The following change in volume per atom and distance to the site's neighbours values were obtained from VASP calculations with PBEsol. The set comprised 8 magnesium-doped crystals.

```
crystal      crystal structure                      defect  change in volume (%)  mean distance to neighbours (Å)
Al3Ga3As4P2               P3m1  Mg-doped, cell of 36 atoms                   0.8                            2.528
ZnSnO3                     R32  Mg-doped, cell of 40 atoms                  -0.1                            2.114
GaAlN2                    P3m1  Mg-doped, cell of 36 atoms                   1.2                            2.046
AlIn2Sb3                  P3m1  Mg-doped, cell of 36 atoms                  -0.4                            2.757
GaN                zinc blende  Mg-doped, cell of 32 atoms                   0.8                            2.041
LiTaO3                     R3c  Mg-doped, cell of 40 atoms                   1.1                            2.117
CaNiH3        cubic perovskite  Mg-doped, cell of 40 atoms                  -1.9                            2.461
Cu2ZnSnSe4               I-42m  Mg-doped, cell of 32 atoms                   2.3                            2.559
```

The distance to the site's neighbours did not follow the change in volume per atom in any evident way. The change in volume per atom ranged from -1.9 % for Mg-doped CaNiH3 to 2.3 % for Mg-doped Cu2ZnSnSe4.